# The minimum direct gap, formation energy, mean nearest-neighbour distance and density of crystals of space group F-43m from calculation

Below are the minimum direct gap, formation energy, mean nearest-neighbour distance and density of 12 crystals of space group F-43m. They were calculated, not measured. The method was PBE, and the program was GPAW.

| crystal | minimum direct gap (eV) | formation energy (eV/atom) | mean nearest-neighbour distance (Å) | density (g/cm³) |
|---|---|---|---|---|
| Si4GePbN8 | 1.8 | −0.34 | 1.923 | 6.08 |
| MgCdCo4O8 | 0.6 | −1.26 | 1.954 | 5.77 |
| KNaGeF6 | 5.7 | −2.70 | 2.011 | 2.90 |
| NaInGeF6 | 4.0 | −2.40 | 2.027 | 3.62 |
| RbIO4 | 2.2 | −0.46 | 2.118 | 2.94 |
| LaMgTlMoO6 | 1.6 | −2.24 | 2.124 | 7.23 |
| LaZnTlMoO6 | 1.7 | −1.93 | 2.126 | 7.67 |
| LaTlCdMoO6 | 1.9 | −1.82 | 2.152 | 7.53 |
| CaZrTiPbO6 | 2.5 | −2.72 | 2.154 | 6.08 |
| SrLaTaZnO6 | 2.7 | −2.71 | 2.161 | 7.19 |
| NaSrLaWO6 | 2.6 | −2.55 | 2.195 | 5.59 |
| Al5AgSe8 | 0.4 | −0.74 | 2.508 | 4.62 |

- Sorted by minimum direct gap, the table starts with Al5AgSe8 at 0.4 eV. It ends with KNaGeF6 at 5.7 eV.
- Where the formation energy is higher, the minimum direct gap is mostly smaller.
- Compare RbIO4 with LaMgTlMoO6. RbIO4 has the higher formation energy of the two, −0.46 eV/atom against −2.24 eV/atom. Its minimum direct gap is still larger, 2.2 eV against 1.6 eV. This pair is an exception.
- A further exception involves Si4GePbN8 and MgCdCo4O8. The formation energy is −0.34 eV/atom for Si4GePbN8 and −1.26 eV/atom for MgCdCo4O8. So Si4GePbN8 has the higher formation energy. Its minimum direct gap of 1.8 eV is nevertheless larger than the 0.6 eV of MgCdCo4O8.
- The formation energy is almost equal for KNaGeF6 and CaZrTiPbO6, at −2.70 eV/atom and −2.72 eV/atom. The minimum direct gap is not. It is 5.7 eV for KNaGeF6 and 2.5 eV for CaZrTiPbO6.